I calculated the change in volume per atom and maximum gap near the Fermi level of 8 point defects in crystals that contain molybdenum with rVV10. The program used was the unnamed code. The results are collected in the table.

```json
[
  {"crystal": "WMo3S8", "crystal structure": "P-6m2", "defect": "O-doped, cell of 36 atoms", "change in volume (%)": -1.2, "max. gap near the Fermi level (eV)": 0.7},
  {"crystal": "WMoS4", "crystal structure": "Cm", "defect": "P-doped, cell of 36 atoms", "change in volume (%)": -0.6, "max. gap near the Fermi level (eV)": 0.7},
  {"crystal": "MoO3", "crystal structure": "Pnma", "defect": "25% Zr", "change in volume (%)": 0.0, "max. gap near the Fermi level (eV)": 0.7},
  {"crystal": "WMoTe2Se2", "crystal structure": "P3m1", "defect": "S-doped, cell of 36 atoms", "change in volume (%)": -0.5, "max. gap near the Fermi level (eV)": 0.5},
  {"crystal": "MoCl3", "crystal structure": "C2/m", "defect": "S-doped, cell of 32 atoms", "change in volume (%)": -0.2, "max. gap near the Fermi level (eV)": 0.5},
  {"crystal": "WMoTe4", "crystal structure": "Cm", "defect": "Cr-doped, cell of 36 atoms", "change in volume (%)": -0.3, "max. gap near the Fermi level (eV)": 0.4},
  {"crystal": "WMo3O12", "crystal structure": "Pm", "defect": "4.17% P", "change in volume (%)": 6.5, "max. gap near the Fermi level (eV)": 0.3},
  {"crystal": "MoSe2", "crystal structure": "P6_3/mmc", "defect": "Ir-doped, cell of 24 atoms", "change in volume (%)": 0.4, "max. gap near the Fermi level (eV)": 0.2}
]
```

In most cases, a larger change in volume per atom goes with a smaller maximum gap near the Fermi level. One exception can be seen when MoO3 with 25% Zr is compared with S-doped WMoTe2Se2. MoO3 with 25% Zr has the larger change in volume per atom, 0.0 % against -0.5 %. But its maximum gap near the Fermi level is larger, 0.7 eV against 0.5 eV. The table spans values of the change in volume per atom from -1.2 % to 6.5 %. The top value is found for WMo3O12 with 4.17% P. The bottom value is found for O-doped WMo3S8.